# Computed change in volume per atom, distance to the site's neighbours and maximum gap near the Fermi level for a set of zinc-doped crystals that contain phosphorus

Here you find 14 zinc-doped crystals that contain phosphorus with their change in volume per atom, distance to the site's neighbours and maximum gap near the Fermi level, each calculated with r2SCAN in the unnamed plane-wave code.

| crystal | crystal structure | defect | change in volume (%) | mean distance to neighbours (Å) | max. gap near the Fermi level (eV) |
|---|---|---|---|---|---|
| Al2In2AsP3 | Pmm2 | Zn-doped, cell of 32 atoms | −0.1 | 2.400 | 1.69 |
| AlGaIn2P4 | Cm | Zn-doped, −2% biaxial strain in the (001) plane, cell of 32 atoms | 0.2 | 2.358 | 1.63 |
| AlInP2 | R3m | Zn-doped, cell of 52 atoms | −1.1 | 2.365 | 1.63 |
| AlGa2P3 | P3m1 | Zn-doped, cell of 36 atoms | −0.2 | 2.358 | 1.60 |
| CdP2 | Pna2_1 | Zn-doped, cell of 24 atoms | −2.1 | 2.444 | 1.57 |
| Al5Ga3AsP7 | R3m | Zn-doped, cell of 48 atoms | −0.1 | 2.372 | 1.54 |
| Al4Ga2As3P3 | P3m1 | Zn-doped, cell of 48 atoms | −0.1 | 2.400 | 1.42 |
| CdGeP2 | I-42d | Zn-doped, cell of 32 atoms | 0.0 | 2.354 | 1.24 |
| GaIn3P4 | Cm | Zn-doped, cell of 32 atoms | −1.8 | 2.373 | 1.15 |
| BP | wurtzite | Zn-doped, cell of 72 atoms | 1.5 | 2.178 | 0.95 |
| GaIn3AsP3 | Cm | Zn-doped, cell of 32 atoms | −1.7 | 2.407 | 0.91 |
| GaIn4P5 | R3m | Zn-doped, cell of 30 atoms | −1.9 | 2.382 | 0.89 |
| Ga2InAs2P | P3m1 | Zn-doped, cell of 24 atoms | −2.6 | 2.404 | 0.59 |
| In7As6P | R3 | Zn-doped, cell of 28 atoms | −1.8 | 2.461 | 0.30 |

Of all entries, Zn-doped In7As6P shows the largest distance to the site's neighbours (2.461 Å) and Zn-doped BP the smallest (2.178 Å). In general, a larger change in volume per atom goes with a smaller distance to the site's neighbours in this table. Zn-doped Al2In2AsP3 does not fit this tendency: its change in volume per atom is larger than that of Zn-doped AlInP2 (−0.1 % against −1.1 %), yet its distance to the site's neighbours is larger, 2.400 Å against 2.365 Å.